Table of lattice parameter a and density for crystals with the Heusler structure

This table gives the lattice parameter a and density of 9 crystals with the Heusler structure as calculated with PBE in VASP. The mean atomic mass in the table is not a calculated result but follows directly from the formula.

```
crystal  a (Å)  density (g/cm³)  mean atomic mass (u)
ZnNi2Cu  5.723              8.7                 61.58
ZnCo2Ge  5.744              9.0                 63.97
Li2ErIn  6.968              5.8                 73.99
Ru2SiGe  5.977              9.4                 75.71
NbAlMo2  6.360              8.0                 77.95
Li2AgAu  6.283              8.5                 79.68
VNi2Pb   6.172             10.6                 93.88
ZrCu2Hg  6.413             10.6                104.73
NaTl2Bi  7.923              8.6                160.18
```

In the lattice parameter a column, the top value is found for NaTl2Bi and the bottom value for ZnNi2Cu, 7.923 Å and 5.723 Å respectively. As a rule, where the mean atomic mass is higher, the lattice parameter a is larger too. Compare VNi2Pb with Li2ErIn: although VNi2Pb has the higher mean atomic mass, 93.88 u as opposed to 73.99 u, its lattice parameter a (6.172 Å) is smaller than that of Li2ErIn (6.968 Å).